## A table of maximum atomic spin moment, change in volume per atom and distance to the site's neighbours for point defects in crystals that contain oxygen

The maximum atomic spin moment, change in volume per atom and distance to the site's neighbours of 17 point defects in crystals that contain oxygen fill the table below. None of these numbers is measured. The unnamed code computes them all with PBEsol.

| crystal | crystal structure | defect | max. spin moment of an atom (μB) | change in volume (%) | mean distance to neighbours (Å) |
|---|---|---|---|---|---|
| YPO4 | I4_1/amd | N-doped, cell of 36 atoms | 0.447 | 0.629 | 1.6216 |
| SiO2 | P3_221 | 4.17% Li | 0.510 | 1.695 | 1.8062 |
| Si3GeO8 | Cmmm | N-doped, cell of 48 atoms | 0.531 | 0.406 | 1.8389 |
| NiAg2O2 | R-3m | 7.14% N | 0.344 | -0.152 | 1.8851 |
| Zr3TiO8 | P-43m | 12.5% N | 0.455 | 1.107 | 1.8891 |
| Zr2HfGeO8 | Pm | Ga-doped, cell of 24 atoms | 0.258 | -3.170 | 1.9337 |
| SiGeO4 | C222_1 | In-doped, cell of 24 atoms | 0.156 | 6.970 | 2.0274 |
| InGaZnO4 | R3m | Mn-doped, cell of 49 atoms | 3.368 | -1.169 | 2.0530 |
| Ni2SiO4 | spinel | Fe-doped, cell of 28 atoms | 3.600 | 0.804 | 2.0747 |
| BiFeO3 | R3c | Pd-doped, cell of 30 atoms | 3.528 | 0.944 | 2.0783 |
| BaLa2PdO5 | P4/mbm | In-doped, cell of 36 atoms | 0.217 | 1.914 | 2.0804 |
| YAlO3 | R32 | 2.38% N | 0.522 | 0.291 | 2.0887 |
| Sr2LaRuO6 | R-3 | Hf-doped, cell of 40 atoms | 1.463 | -3.901 | 2.0952 |
| NbInO4 | P2/c | Cd-doped, cell of 24 atoms | 0.130 | 1.262 | 2.2429 |
| Li2MnO3 | C2/m | P-doped, cell of 36 atoms | 2.343 | 4.782 | 2.2725 |
| Gd2O3 | P-3m1 | Y-doped, cell of 30 atoms | 6.759 | -0.366 | 2.3650 |
| BaTiO3 | R3m | Rb-doped, cell of 45 atoms | 0.039 | 0.059 | 2.8622 |

Knowing the maximum atomic spin moment of a crystal here tells us little about its change in volume per atom. The largest maximum atomic spin moment belongs to Y-doped Gd2O3 (6.759 μB) and the smallest to Rb-doped BaTiO3 (0.039 μB).